**Computed change in volume per atom, distance to the site's neighbours and maximum gap near the Fermi level for point defects in crystals that contain magnesium**

We consider 8 point defects in crystals that contain magnesium. Their change in volume per atom, distance to the site's neighbours and maximum gap near the Fermi level were calculated at the r2SCAN level with VASP 6.6.1 and are listed in the table.

```
crystal   crystal structure                      defect  change in volume (%)  mean distance to neighbours (Å)  max. gap near the Fermi level (eV)
MgHgSe2                 R3m  Te-doped, cell of 28 atoms                  1.65                            2.778                               0.613
Mg3P2                 Pn-3m                    6.25% Se                  0.61                            2.776                               1.254
MgCdS2                 R-3m  Al-doped, cell of 28 atoms                 -1.12                            2.518                               1.934
Mg4Zn3O7               R-3m                    16.7% In                  3.17                            2.410                               0.896
MgO               rock salt                     6.25% F                  3.44                            2.211                               5.107
Mg3CdF8                C2/m                     12.5% O                  1.09                            2.086                               2.896
MgZn3O4                  Pm                       25% N                  0.19                            1.982                               1.429
MgSnO3                  R-3                      25% Al                 -3.81                            1.942                               3.720
```

The largest distance to the site's neighbours in the table belongs to Te-doped MgHgSe2 (2.778 Å), and the smallest to MgSnO3 with 25% Al (1.942 Å). A larger maximum gap near the Fermi level is mostly accompanied by a smaller distance to the site's neighbours in this set, though not in every case. Compared with MgZn3O4 with 25% N, MgO with 6.25% F has a larger maximum gap near the Fermi level (5.107 eV versus 1.429 eV) but a distance to the site's neighbours that is larger (2.211 Å versus 1.982 Å), contrary to the general tendency. The 4 crystals that contain oxygen have a mean distance to the site's neighbours of 2.136 Å, the others one of 2.539 Å.